Below are formation energy and degree of spin polarisation near the Fermi level for 9 crystals of three elements. The values come from PBE calculations run in Quantum ESPRESSO.

```
crystal   structure  formation energy (eV/atom)  degree of spin polarisation (%)
CoAgRu2        Pmmm                       0.492                               10
Cr2AsP        P-6m2                      −0.277                               25
CoNiB          Fmmm                      −0.233                               30
CoCu5Ag2       P3m1                       0.167                               39
FePtB          Fmmm                      −0.048                               40
MnAlNi     P6_3/mmc                      −0.339                               43
TaRuO4         Cmmm                      −1.882                               52
Co2NiCu      I4/mmm                       0.109                               73
Co3Ni4Ag       P2/m                       0.181                               76
```

0.492 eV/atom for CoAgRu2 is the highest formation energy listed. The lowest is −1.882 eV/atom, for TaRuO4. Here the degree of spin polarisation near the Fermi level varies without a clear connection to the formation energy. Mean formation energy: 0.143 eV/atom for the 5 crystals that contain cobalt, −0.636 eV/atom for the others.